For 7 crystals of space group P2_1/c, the table gives the mean nearest-neighbour distance, band gap and lattice parameter b. The calculations used HSE06 as implemented in the unnamed plane-wave code.

```
crystal    mean nearest-neighbour distance (Å)  band gap (eV)   b (Å)
Al4RuOs                                   2.55            0.0  7.9493
PdIrGe2                                   2.46            0.0  6.2875
LaAs2                                     2.66            0.4  6.9598
ScTaPb2O6                                 2.12            3.6  5.7279
Ag2SO3                                    1.80            3.8  7.9852
ZrO2                                      2.08            5.3  5.1985
HfO2                                      2.08            5.7  5.1746
```

There is a tendency for the band gap to decrease as the mean nearest-neighbour distance increases. The tendency does not hold for LaAs2 and PdIrGe2. Although the mean nearest-neighbour distance of LaAs2 is larger (2.66 Å against 2.46 Å), its band gap is larger (0.4 eV against 0.0 eV). The mean nearest-neighbour distance is largest for LaAs2 and smallest for Ag2SO3.